A table of Fermi velocity and density of states near the Fermi level for crystals that contain tungsten

For 9 crystals that contain tungsten, the table gives the Fermi velocity and density of states near the Fermi level. These are calculated values, obtained with PBEsol in FLEUR. Before these calculations, all structures had been relaxed with r2SCAN. Unlike the other columns, the mean atomic mass is taken from the formula rather than calculated.

| crystal | structure | mean atomic mass (u) | mean Fermi velocity (×10⁵ m/s) | DOS within 0.2 eV of the Fermi level (states/eV per atom) |
|---|---|---|---|---|
| RuW3 | P2/m | 163 | 4.49 | 0.86 |
| CuIrWMo | Pmm2 | 134 | 4.04 | 0.68 |
| CuW | R-3m | 124 | 5.79 | 0.62 |
| WMo2 | I4/mmm | 125 | 7.03 | 0.57 |
| WMo | CsCl type | 140 | 6.30 | 0.53 |
| VW2 | I4/mmm | 140 | 6.96 | 0.45 |
| TiWGe2 | Pmm2 | 94 | 5.66 | 0.42 |
| WGe2 | I4/mmm | 110 | 4.53 | 0.28 |
| WGeC2 | P3m1 | 70 | 5.30 | 0.23 |

Crystals with a higher density of states near the Fermi level mostly have a higher mean atomic mass as well, though the trend is not strict. Compare CuW and VW2. The density of states near the Fermi level is higher for CuW (0.62 states/eV per atom against 0.45 states/eV per atom), but the mean atomic mass of CuW is lower (124 u against 140 u), contrary to the trend. If we split the table, the 3 crystals that contain germanium come to a mean density of states near the Fermi level of 0.31 states/eV per atom, compared with 0.62 states/eV per atom for the remaining ones.